Calculated density and volume per atom of crystals of space group R3m

For 17 crystals of space group R3m, the density and volume per atom given below were obtained from PBE+D3(BJ) calculations carried out in CP2K 2026.2. Unlike the other columns, the mean atomic mass is determined by the formula alone and was not calculated.

```
crystal,mean atomic mass (u),density (g/cm³),volume per atom (Å³)
MgZnO2,30.42,4.15,12.2
MgZn2Cd2O5,45.99,5.50,13.9
AlGa6As4N3,56.22,5.22,17.9
Al4SbAs3,56.81,3.86,24.4
Al5Sb3AsP,60.61,3.87,26.0
AlInAsP,61.92,4.24,24.2
Ga5Sb3AsP,81.98,5.21,26.1
RbLaAsCl,83.69,4.16,33.4
AlIn3As4,83.89,5.12,27.2
Ga2SbAs,84.03,5.35,26.1
Ga2In5SbAs6,91.77,5.42,28.1
In5Sb3AsP,104.53,5.42,32.0
GaTlGe2Te2,112.43,6.23,30.0
Sb2Te2Se,115.54,6.43,29.9
ZnPbTeSe,119.79,5.86,34.0
HgZnTe2,130.29,6.77,31.9
In2BiSb,140.09,6.29,37.0
```

Mean atomic mass and volume per atom are positively correlated in this set: crystals whose mean atomic mass is higher mostly have a larger volume per atom. Compared with RbLaAsCl, Sb2Te2Se combines a higher mean atomic mass (115.54 u versus 83.69 u) with a smaller volume per atom (29.9 Å³ versus 33.4 Å³), contrary to the tendency stated above. Separating the 4 crystals that contain tellurium from the others gives mean volumes per atom of 31.4 Å³ and 25.3 Å³, respectively. Replacing one element successively by those below it in its group raises the volume per atom at each step (Al5Sb3AsP 26.0 Å³, Ga5Sb3AsP 26.1 Å³, In5Sb3AsP 32.0 Å³). No crystal in the table exceeds the volume per atom of In2BiSb (37.0 Å³), and none falls below that of MgZnO2 (12.2 Å³).